## Calculated band gap, volume per atom and formation energy for crystals that contain barium

Each of the 17 crystals that contain barium in the table has its band gap, volume per atom and formation energy listed, as calculated with LDA in VASP.

```
crystal,band gap (eV),volume per atom (Å³),formation energy (eV/atom)
BaSrTi2O6 (Fm-3m),1.760,11.947,-3.556
BaSrTiSnO6 (P4/mmm),1.636,12.734,-3.076
BaSrNb2O6 (P4/mmm),0.000,13.003,-3.288
BaSn3Pb2O9 (P4/mmm),1.473,13.412,-2.046
Ba2ZrTiO6 (Pmm2),2.324,13.499,-3.637
BaMnSO2 (P4/mmm),0.000,14.069,-1.784
BaSrZr2O6 (P4/mmm),3.191,14.102,-3.675
BaNaZr2O6 (P4/mmm),0.000,14.112,-3.198
Ba3W2O9 (R-3c),3.377,14.185,-3.024
Ba2TaBiO6 (P4/mmm),0.000,15.342,-2.739
BaNbSO2 (P4/mmm),0.000,16.318,-2.556
BaSrPt2As2 (P-3m1),0.000,23.753,-1.004
BaTiAg2Sb4 (P4mm),0.000,24.165,-0.336
BaHfPt2 (Amm2),0.000,24.488,-0.585
Ba2CuBrO2 (R-3m),2.203,24.908,-2.274
BaCa2As2 (P-3m1),1.272,31.019,-1.210
BaSn2Bi2 (P-3m1),0.000,34.813,-0.326
```

The volume per atom and the formation energy tend to rise together: a larger volume per atom usually comes with a higher formation energy. The tendency does not hold for BaSrZr2O6 and BaSrTiSnO6. The volume per atom of BaSrZr2O6 is larger, at 14.102 Å³ against 12.734 Å³, but its formation energy is lower: -3.675 eV/atom against -3.076 eV/atom. We find a further exception in BaNaZr2O6 and BaSn3Pb2O9. Here BaNaZr2O6 has the larger volume per atom, 14.112 Å³ versus 13.412 Å³, while its formation energy of -3.198 eV/atom is lower than the value of -2.046 eV/atom for BaSn3Pb2O9. No crystal here exceeds the formation energy of BaSn2Bi2, which is -0.326 eV/atom, and none falls below that of BaSrZr2O6, which is -3.675 eV/atom. A mean formation energy of -2.904 eV/atom holds for the 12 crystals that contain oxygen, compared with -0.692 eV/atom for the others. For BaMnSO2 and BaSrZr2O6 the volume per atom is almost the same, 14.069 Å³ and 14.102 Å³, but the formation energies differ clearly, at -1.784 eV/atom and -3.675 eV/atom.